This log entry collects the minimum direct gaps of 10 crystals that contain titanium, calculated at the mBJ level in VASP 6.6.1. Relaxation of the structures was done separately, with PBEsol, ahead of these runs. The mean atomic mass follows from the formula alone and is not an output of the runs.

| crystal | mean atomic mass (u) | minimum direct gap (eV) |
|---|---|---|
| ZrTiPb2O6 (P2_1/c) | 65 | 1.992 |
| ZrHf2TiS8 (P-42m) | 63 | 1.236 |
| Sr2ZrTiO6 (Pmm2) | 41 | 3.505 |
| Ti4Zn3SnO12 (Im-3) | 35 | 1.498 |
| ZrTiMn2O6 (R3) | 34 | 2.214 |
| TiNiO3 (R3c) | 31 | 2.710 |
| TiGeO4 (Cmmm) | 31 | 2.530 |
| Ti3GeO8 (Cm) | 29 | 3.663 |
| Ti3SiO8 (P2/m) | 25 | 2.516 |
| Mg2TiSiO6 (R3) | 22 | 4.693 |

- Crystals with a larger minimum direct gap tend to have a lower mean atomic mass, though not in every case.
- An exception is Sr2ZrTiO6 against Ti3SiO8. Its minimum direct gap is larger (3.505 eV against 2.516 eV), yet its mean atomic mass is higher (41 u against 25 u).
- Mg2TiSiO6 has the largest minimum direct gap of the set, 4.693 eV, while the smallest minimum direct gap is that of ZrHf2TiS8, 1.236 eV.

Some of these crystals exist only on paper, and the calculations here do not show which of them can be made.